Below are 20 hydrogen interstitials with their maximum shift of a host atom and defect formation energy, each calculated in Quantum ESPRESSO 7.5 using PBEsol.

<table>
<tr><th>crystal</th><th>crystal structure</th><th>defect</th><th>max. shift of a host atom (Å)</th><th>defect formation energy (eV)</th></tr>
<tr><td>CrSi</td><td>P2_13</td><td>H interstitial, cell of 33 atoms</td><td>0.083</td><td>0.0</td></tr>
<tr><td>TiO2</td><td>P4_2/mnm</td><td>H interstitial, cell of 25 atoms</td><td>0.258</td><td>0.2</td></tr>
<tr><td>Cu</td><td>hcp</td><td>H interstitial, cell of 37 atoms</td><td>0.039</td><td>0.3</td></tr>
<tr><td>ZrTi3O8</td><td>Cm</td><td>H interstitial, cell of 37 atoms</td><td>0.314</td><td>0.3</td></tr>
<tr><td>CrAuS2</td><td>R-3m</td><td>H interstitial, cell of 33 atoms</td><td>0.178</td><td>0.4</td></tr>
<tr><td>ZrN</td><td>NiAs type</td><td>H interstitial, cell of 37 atoms</td><td>0.042</td><td>0.5</td></tr>
<tr><td>InCuO2</td><td>P6_3/mmc</td><td>H interstitial, cell of 33 atoms</td><td>0.176</td><td>0.5</td></tr>
<tr><td>NbN</td><td>WC type</td><td>H interstitial, cell of 37 atoms</td><td>0.058</td><td>0.7</td></tr>
<tr><td>Ir</td><td>fcc</td><td>H interstitial, cell of 37 atoms</td><td>0.044</td><td>0.8</td></tr>
<tr><td>LiNbO3</td><td>R-3</td><td>H interstitial, cell of 41 atoms</td><td>0.350</td><td>1.0</td></tr>
<tr><td>Sr3AsCl3</td><td>Pm-3m</td><td>H interstitial, cell of 29 atoms</td><td>0.128</td><td>1.1</td></tr>
<tr><td>Si5GeSn2</td><td>Pmm2</td><td>H interstitial, cell of 33 atoms</td><td>0.611</td><td>1.2</td></tr>
<tr><td>Al2GaIn3As6</td><td>P3m1</td><td>H interstitial, cell of 37 atoms</td><td>0.530</td><td>1.3</td></tr>
<tr><td>Zr2HfN3</td><td>I4/mmm</td><td>H interstitial, cell of 31 atoms</td><td>0.105</td><td>1.3</td></tr>
<tr><td>Si5Ge</td><td>C2/m</td><td>H interstitial, cell of 25 atoms</td><td>0.410</td><td>1.4</td></tr>
<tr><td>NiO</td><td>R-3m</td><td>H interstitial, cell of 29 atoms</td><td>0.329</td><td>1.5</td></tr>
<tr><td>HfB2</td><td>P6/mmm</td><td>H interstitial, cell of 25 atoms</td><td>0.048</td><td>1.6</td></tr>
<tr><td>ZrHfO4</td><td>Pc</td><td>H interstitial, cell of 25 atoms</td><td>0.255</td><td>2.0</td></tr>
<tr><td>HfO2</td><td>Pca2_1</td><td>H interstitial, cell of 25 atoms</td><td>0.131</td><td>2.7</td></tr>
<tr><td>K2WCl6</td><td>Fm-3m</td><td>H interstitial, cell of 37 atoms</td><td>0.010</td><td>2.8</td></tr>
</table>

The table shows no consistent connection between maximum shift of a host atom and defect formation energy. Splitting the table gives a mean defect formation energy of 1.9 eV for the 4 crystals that contain hafnium and 0.9 eV for the rest.

The defect energies use the pure elements as the source and sink of atoms. The defects themselves are neutral.